## Table of formation energy, density and volume per atom for crystals that contain bismuth

The table lists formation energy, density and volume per atom for 9 crystals that contain bismuth, calculated with PET-OMAD-S+D3(BJ) in UPET. Mean atomic mass is taken from the formula alone.

| crystal | formation energy (eV/atom) | mean atomic mass (u) | density (g/cm³) | volume per atom (Å³) |
|---|---|---|---|---|
| AlInBiP (Pm) | 0.01 | 95 | 5.819 | 27.235 |
| Bi2TeSe (P3m1) | −0.25 | 156 | 8.805 | 29.446 |
| BiSb3Se2S4 (Cm) | −0.37 | 86 | 6.063 | 23.564 |
| SnBiSbS4 (I-4m2) | −0.41 | 83 | 5.767 | 23.764 |
| BiSbTe3 (R3m) | −0.17 | 143 | 7.757 | 30.548 |
| Zn3Bi2S2Cl8 (C2/m) | −0.97 | 64 | 4.754 | 22.397 |
| BiSbTeSe2 (R3m) | −0.24 | 123 | 7.522 | 27.209 |
| BiSbTe2Se (P2_1/m) | −0.24 | 133 | 7.636 | 28.918 |
| NaLi2Bi (Heusler) | −0.58 | 61 | 5.379 | 18.974 |

Volume per atom spans from 18.974 Å³ for NaLi2Bi to 30.548 Å³ for BiSbTe3. Mean atomic mass tends to be higher where volume per atom is larger. One exception: the volume per atom of AlInBiP is larger than that of BiSbTeSe2, 27.235 Å³ against 27.209 Å³, yet its mean atomic mass, 95 u, is lower than 123 u. The 4 crystals that contain tellurium have a mean volume per atom of 29.030 Å³, the rest 23.187 Å³.